The table lists the shear modulus, formation energy and elastic constant C11 of 17 crystals that contain selenium, calculated with SevenNet-l3i5+D3(BJ) in SevenNet.

| crystal | structure | shear modulus (GPa) | formation energy (eV/atom) | C11 (GPa) |
|---|---|---|---|---|
| GaInSeS | P-6m2 | 13 | −0.58 | 75 |
| SrSe | rock salt | 23 | −2.12 | 100 |
| AlCu2BSe4 | I-4 | 25 | −0.34 | 94 |
| MgHgSe2 | P6_3mc | 13 | −0.67 | 65 |
| InBiTeSe2 | R3m | 13 | −0.37 | 63 |
| Na3AsSe3 | R3c | 10 | −0.83 | 47 |
| CdHgTeSe | R3m | 10 | −0.27 | 60 |
| SnSb2Te2Se2 | R3m | 17 | −0.26 | 71 |
| MgHgTeSe | R3m | 12 | −0.52 | 62 |
| WTeSe | P-6m2 | 19 | −0.32 | 126 |
| Mo4SeS7 | P3m1 | 26 | −0.97 | 189 |
| Zn4Cd3Se3S4 | R3m | 16 | −0.69 | 87 |
| Li2CdGeSe4 | I-42m | 12 | −0.75 | 52 |
| Bi2TeSeS | R3m | 17 | −0.39 | 71 |
| CdAg2GeSe4 | I-42m | 9 | −0.24 | 58 |
| GaIn3Te2Se2 | P3m1 | 8 | −0.35 | 45 |
| Bi8Se9 | R-3m | 15 | −0.36 | 65 |

A higher shear modulus mostly goes with a higher elastic constant C11. AlCu2BSe4 has a higher shear modulus than WTeSe, 25 GPa against 19 GPa, but a lower elastic constant C11, 94 GPa against 126 GPa. This runs against the trend. The elastic constant C11 ranges from 45 GPa for GaIn3Te2Se2 to 189 GPa for Mo4SeS7.